## The formation energy, density and minimum direct gap of crystals that contain tellurium

Listed below are the formation energy, density and minimum direct gap of 7 crystals that contain tellurium, each of them calculated at the PBEsol+D3(BJ) level with SIESTA 5.4.2.

| crystal | formation energy (eV/atom) | density (g/cm³) | minimum direct gap (eV) |
|---|---|---|---|
| HgCdTe2 (P3m1) | −0.1187 | 7.041 | 0.2 |
| Zn2HgTe2Se (I-4m2) | −0.1770 | 6.576 | 0.4 |
| InTe (R3m) | −0.2287 | 6.021 | 0.3 |
| Mg3BeHg3Te7 (R3m) | −0.3088 | 5.923 | 0.6 |
| Cd2TeSe (Pmn2_1) | −0.3405 | 5.861 | 0.5 |
| Zn5Te2S3 (I-4m2) | −0.4779 | 5.026 | 1.3 |
| Mg4CdTeS4 (R3m) | −1.2031 | 3.161 | 0.7 |

Without exception, the order of the crystals by density matches their order by formation energy.